**Refractive index, effective electron mass and effective hole mass of crystals that contain gallium**

The table gives the refractive index, effective electron mass and effective hole mass calculated for 9 crystals that contain gallium. The calculations were performed with the unnamed code at the r2SCAN level.

| crystal | structure | long-wavelength refractive index | electron mass (mₑ) | hole mass (mₑ) |
|---|---|---|---|---|
| ScAlGa2N4 | P-42m | 2.3 | 0.27 | 1.61 |
| AlGa2As2P | P3m1 | 3.1 | 0.09 | 0.18 |
| NaGaS2 | I-42d | 2.1 | 0.31 | 0.68 |
| LiGa2AgSe4 | I-4 | 2.5 | 0.18 | 0.48 |
| AlGa2N3 | Imm2 | 2.2 | 0.23 | 0.50 |
| MgGa2Se4 | I-4 | 2.4 | 0.21 | 0.94 |
| Al2Ga3InN6 | P31m | 2.3 | 0.22 | 0.53 |
| GaInP2 | Pmn2_1 | 3.1 | 0.10 | 0.21 |
| Mg2GaAgS4 | I-42m | 2.2 | 0.24 | 1.99 |

The smallest effective electron mass is obtained for AlGa2As2P, with 0.09 mₑ, and the largest for NaGaS2, with 0.31 mₑ. A tendency for the effective electron mass to be smaller in crystals whose refractive index is higher can be seen in the table. This tendency does not hold for ScAlGa2N4 and AlGa2N3. Although ScAlGa2N4 has the higher refractive index of the two (2.3 against 2.2), its effective electron mass, 0.27 mₑ, is larger than that of AlGa2N3, 0.23 mₑ.